Computed volume per atom, maximum zone-centre phonon frequency without LO shift, elastic constant C12 and elastic constant C11 for crystals of space group R-3

Listed here are volume per atom, maximum zone-centre phonon frequency without LO shift, elastic constant C12 and elastic constant C11 for 10 crystals of space group R-3. The values were obtained from calculations with MACE-MPA-0 in MACE.

| crystal | volume per atom (Å³) | max. phonon at Γ, no LO shift (cm⁻¹) | C12 (GPa) | C11 (GPa) |
|---|---|---|---|---|
| ZnPbCl6 | 26.197 | 251 | 6.1 | 29 |
| CsAuC2N2 | 29.156 | 2164 | 11.9 | 12 |
| CaPbC2O6 | 13.969 | 1392 | 60.0 | 131 |
| LiBiO3 | 13.008 | 558 | 69.5 | 150 |
| AlGaSe3 | 21.967 | 268 | 73.3 | 82 |
| GaCuC2O6 | 10.079 | 1330 | 82.1 | 189 |
| LaZn2SbO6 | 13.980 | 638 | 104.9 | 223 |
| ScFeBi2O6 | 13.660 | 611 | 108.2 | 221 |
| La2BeSnO6 | 12.058 | 636 | 185.0 | 205 |
| TaW6N7 | 10.563 | 657 | 417.0 | 367 |

Of the listed crystals, CsAuC2N2 has the largest volume per atom, at 29.156 Å³, and GaCuC2O6 the smallest, at 10.079 Å³. Where the elastic constant C12 is higher, the volume per atom is usually smaller. Not all crystals follow this pattern. For LaZn2SbO6, the elastic constant C12 is 104.9 GPa and thus higher than the 69.5 GPa of LiBiO3, while the volume per atom of LaZn2SbO6 (13.980 Å³) is larger than that of LiBiO3 (13.008 Å³). A mean volume per atom of 12.792 Å³ is found for the 6 crystals that contain oxygen. For the others, the mean is 21.971 Å³.